## Calculated minimum direct gaps of crystals of space group Cmmm

Using LDA in GPAW, we obtained the minimum direct gaps of 11 crystals of space group Cmmm. The table shows them. Before these calculations, all structures had been relaxed with PBE. The column for mean atomic mass is derived from the formula rather than calculated.

| crystal | mean atomic mass (u) | minimum direct gap (eV) |
|---|---|---|
| SiGeO4 | 27.45 | 2.6 |
| VGaO4 | 30.78 | 0.3 |
| Na6BrCl5 | 32.92 | 4.4 |
| Nb2O5 | 37.97 | 2.2 |
| La2YAl3O9 | 39.44 | 3.4 |
| SrCaZr2O6 | 40.61 | 3.3 |
| SiSn3O8 | 42.68 | 0.9 |
| GeSn3O8 | 46.40 | 0.5 |
| HfSnO4 | 60.20 | 2.0 |
| Cs3RbCl4 | 78.25 | 4.5 |
| Ba2Br2O | 90.09 | 3.2 |

For minimum direct gap, Cs3RbCl4 stands at the top with 4.5 eV. VGaO4 stands at the bottom with 0.3 eV. Mean atomic mass and minimum direct gap vary without a clear pattern across the table. The mean minimum direct gap is 1.1 eV among the 3 crystals that contain tin and 3.0 eV among the remaining ones.